**Density of states near the Fermi level, mean nearest-neighbour distance and density of crystals that contain titanium**

For 14 crystals that contain titanium the calculated density of states near the Fermi level, mean nearest-neighbour distance and density are given below. The calculations used PBE and were run in Quantum ESPRESSO 7.5.

| crystal | structure | DOS within 0.2 eV of the Fermi level (states/eV per atom) | mean nearest-neighbour distance (Å) | density (g/cm³) |
|---|---|---|---|---|
| Ti2VSi5Ge | I4mm | 0.68 | 2.6267 | 4.69 |
| Ti4Si3Ge | P2/m | 0.54 | 2.6182 | 4.79 |
| TiNi | WC type | 1.46 | 2.5965 | 6.42 |
| Ti2TaVSi4 | Pmmm | 0.54 | 2.5488 | 6.26 |
| TiFeAs | P-62m | 0.62 | 2.4769 | 7.12 |
| TiCo6Mo | P-6m2 | 0.94 | 2.4683 | 9.04 |
| Ti2IN | P-6m2 | 0.80 | 2.3998 | 6.31 |
| Ti4Al2CN | P-3m1 | 0.46 | 2.2837 | 4.14 |
| TiTaNbN3 | P3m1 | 0.44 | 2.1635 | 9.69 |
| HfTi3N4 | C2/m | 0.42 | 2.1212 | 7.70 |
| TiWMoC2 | R3m | 0.68 | 2.1210 | 9.97 |
| Ti4MoCN4 | R3m | 0.43 | 2.1195 | 6.04 |
| TiW2B6 | R-3m | 0.40 | 1.9470 | 10.13 |
| TiMo2Si2C5 | R3m | 0.43 | 1.9463 | 4.96 |

The largest mean nearest-neighbour distance in the table belongs to Ti2VSi5Ge (2.6267 Å), the smallest to TiMo2Si2C5 (1.9463 Å). Broadly, a larger mean nearest-neighbour distance comes with a higher density of states near the Fermi level in this table, although the pattern is not strict.

The tendency does not hold for Ti4Si3Ge and Ti2IN. Although Ti4Si3Ge has the larger mean nearest-neighbour distance, 2.6182 Å compared with 2.3998 Å, its density of states near the Fermi level of 0.54 states/eV per atom is lower than the 0.80 states/eV per atom of Ti2IN. The same kind of departure appears for Ti2TaVSi4 and TiWMoC2. Here Ti2TaVSi4 reaches a larger mean nearest-neighbour distance, 2.5488 Å as opposed to 2.1210 Å, and still its density of states near the Fermi level is lower, at 0.54 states/eV per atom compared with 0.68 states/eV per atom for TiWMoC2. Ti4Si3Ge and TiNi are almost equal in mean nearest-neighbour distance, at 2.6182 Å and 2.5965 Å, but clearly apart in density of states near the Fermi level, at 0.54 states/eV per atom and 1.46 states/eV per atom.